## Density of states near the Fermi level and work function of films with (10-10) faces

This table lists density of states near the Fermi level and work function for 9 films with (10-10) faces, all calculated with LDA in GPAW 26.7.0. The structures themselves were relaxed beforehand with r2SCAN.

| crystal | crystal structure | film | DOS within 0.2 eV of the Fermi level (states/eV per atom) | work function (eV) |
|---|---|---|---|---|
| AlInAs2(10-10) | P-3m1 | 13.3 Å | 0.43 | 5.144 |
| ZrHfC2(10-10) | R-3m | 4.7 Å | 0.88 | 4.141 |
| AlP(10-10) | NiAs type | 9.3 Å | 0.30 | 5.739 |
| Hf(10-10) | hcp | 21.9 Å | 1.05 | 4.122 |
| WB2(10-10) | P6_3/mmc | 7.6 Å | 0.30 | 4.673 |
| NiAs(10-10) | NiAs type | 15.6 Å | 0.59 | 5.106 |
| NbN(10-10) | NiAs type | 12.8 Å | 0.47 | 3.847 |
| Y(10-10) | hcp | 9.3 Å | 2.11 | 3.425 |
| RhB(10-10) | NiAs type | 11.6 Å | 0.21 | 4.750 |

Crystals with a higher density of states near the Fermi level mostly have a smaller work function. AlInAs2(10-10) and RhB(10-10) don't follow the trend. The density of states near the Fermi level of AlInAs2(10-10) is 0.43 states/eV per atom, that of RhB(10-10) 0.21 states/eV per atom, yet AlInAs2(10-10) has the larger work function: 5.144 eV against 4.750 eV. AlP(10-10) has the largest work function here, 5.739 eV. At the other end is Y(10-10), with 3.425 eV.